Calculated elastic constant C44 and Poisson's ratio across crystals that contain germanium

Here we have 6 crystals that contain germanium. Their elastic constant C44 and Poisson's ratio were computed with rVV10, using the unnamed code.

```
crystal     structure  C44 (GPa)  Poisson's ratio
GeSb2S4           R3m       24.7             0.26
InGe2SbS5        P3m1       19.2             0.30
GeBi3SbTe7       P3m1       28.8             0.25
MgGe2Br6        P-3m1        6.0             0.30
CuGeO2         P4/nmm        3.1             0.33
GeBiSbTe4        R-3m       27.2             0.24
```

The elastic constant C44 and the Poisson's ratio tend to move in opposite directions: where the elastic constant C44 is higher, the Poisson's ratio is mostly lower. The tendency does not hold for GeBi3SbTe7 compared with GeBiSbTe4. Although the elastic constant C44 of GeBi3SbTe7 is higher, at 28.8 GPa against 27.2 GPa, its Poisson's ratio of 0.25 is higher than the 0.24 of GeBiSbTe4.